# Substitution energy and change in volume per atom for a set of bismuth-doped crystals

The table lists the substitution energy and change in volume per atom of 15 bismuth-doped crystals, calculated with PBE+D3(BJ) in VASP.

| crystal | crystal structure | defect | substitution energy (eV) | change in volume (%) |
|---|---|---|---|---|
| WMo3Se2S6 | Cm | Bi-doped, cell of 24 atoms | 6.12 | 5.137 |
| MoSe2 | P6_3/mmc | Bi-doped, +3% biaxial strain in the (0001) plane, cell of 24 atoms | 4.58 | 0.076 |
| TaMoTeS3 | P3m1 | Bi-doped, cell of 24 atoms | 4.48 | 4.621 |
| HfSeS | P3m1 | Bi-doped, +1.5% biaxial strain in the (0001) plane, cell of 27 atoms | 3.37 | 1.107 |
| Al4TeSe2S | P3m1 | Bi-doped, cell of 32 atoms | 2.78 | 1.771 |
| WMoTeSe3 | P3m1 | Bi-doped, cell of 36 atoms | 2.25 | 1.056 |
| InSe | P6_3/mmc | Bi-doped, cell of 32 atoms | 2.01 | 1.497 |
| WSnSeS3 | P3m1 | Bi-doped, −1% biaxial strain in the (0001) plane, cell of 24 atoms | 2.01 | -0.557 |
| TaMoS4 | P-3m1 | Bi-doped, cell of 36 atoms | 1.82 | 0.782 |
| MoSnS4 | P-6m2 | Bi-doped, −2% biaxial strain in the (0001) plane, cell of 24 atoms | 1.50 | 1.240 |
| SbSeI | Pnma | Bi-doped, cell of 24 atoms | 1.40 | 1.906 |
| Ga2TeSe | R3m | Bi-doped, −1% biaxial strain in the (0001) plane, cell of 28 atoms | 1.38 | -0.338 |
| PtSeS | P3m1 | Bi-doped, cell of 24 atoms | 1.30 | 3.204 |
| Sb4Te3S3 | Cm | Bi-doped, cell of 30 atoms | 0.54 | -0.429 |
| CrSiTe3 | R-3 | Bi-doped, cell of 30 atoms | 0.48 | 1.692 |

No clear connection between the change in volume per atom and the substitution energy can be seen here. The energies listed are those of neutral defects, where atoms are exchanged with the pure elements.